This entry collects 11 crystals of three elements. For each one I list the elastic constant C13 and elastic constant C12, calculated in UPET at the PET-MAD-S 1.6 level.

| crystal | structure | C13 (GPa) | C12 (GPa) |
|---|---|---|---|
| TaNbRu6 | P4/mmm | 216.07 | 215.6 |
| NbPtRu2 | P4/mmm | 189.09 | 172.4 |
| TiSn2N4 | I-42d | 120.30 | 129.5 |
| Ca2SbF | R-3m | 16.74 | 61.7 |
| MgHgSe2 | P-6m2 | 34.79 | 60.2 |
| Cd3Hg5S8 | P3m1 | 42.62 | 51.8 |
| Cd4SeS3 | P3m1 | 42.32 | 50.3 |
| Al4Sb3As | P3m1 | 27.40 | 37.7 |
| Li2SiN2 | I4/mmm | 35.04 | 19.0 |
| K5ICl4 | P4/mmm | 5.04 | 11.8 |
| K4CdSb2 | R-3m | 5.32 | 7.5 |

Where the elastic constant C13 is higher, the elastic constant C12 is usually higher too. The rule is not strict. Cd4SeS3 and Ca2SbF do not fit the trend: elastic constant C13 42.32 GPa against 16.74 GPa, yet elastic constant C12 50.3 GPa against 61.7 GPa, so the elastic constant C12 of Cd4SeS3 is lower. TaNbRu6 has the highest elastic constant C12 in the table (215.6 GPa), and K4CdSb2 has the lowest elastic constant C12 (7.5 GPa).